Values of density of states near the Fermi level and work function for 11 films with (100) faces follow. They were calculated with RPBE in SIESTA 5.4.2. The crystal structures had been relaxed with PBE before these calculations.

\begin{tabular}{lrrrr}
\hline
crystal & crystal structure & film & DOS within 0.2 eV of the Fermi level (states/eV per atom) & work function (eV) \\
\hline
NbWO4(100) & I-4m2 & 8.0 Å & 0.257 & 3.4 \\
WMoSi4(100) & C2/m & 12.2 Å & 0.455 & 4.3 \\
NiPdGe(100) & P4/nmm & 7.3 Å & 0.481 & 4.2 \\
YMnAs2(100) & P4/nmm & 7.7 Å & 0.542 & 3.4 \\
PtSi(100) & Pnma & 5.7 Å & 0.569 & 4.9 \\
CoMo2S4(100) & C2/m & 16.9 Å & 0.574 & 3.2 \\
TaNbAsP(100) & Imm2 & 6.7 Å & 0.647 & 4.3 \\
Ni2CuSn(100) & Ama2 & 8.6 Å & 0.731 & 4.4 \\
HfCoNiSi2(100) & I-4m2 & 7.5 Å & 0.746 & 4.1 \\
IrRu2(100) & Immm & 9.5 Å & 1.353 & 4.1 \\
TaV(100) & P2\_1/m & 8.3 Å & 1.605 & 3.1 \\
\hline
\end{tabular}

The work function ranges from 3.1 eV for TaV(100) to 4.9 eV for PtSi(100). No clear link between work function and density of states near the Fermi level appears in these data. Averaged over the 3 crystals that contain silicon, the work function is 4.4 eV. Over the others it is 3.8 eV.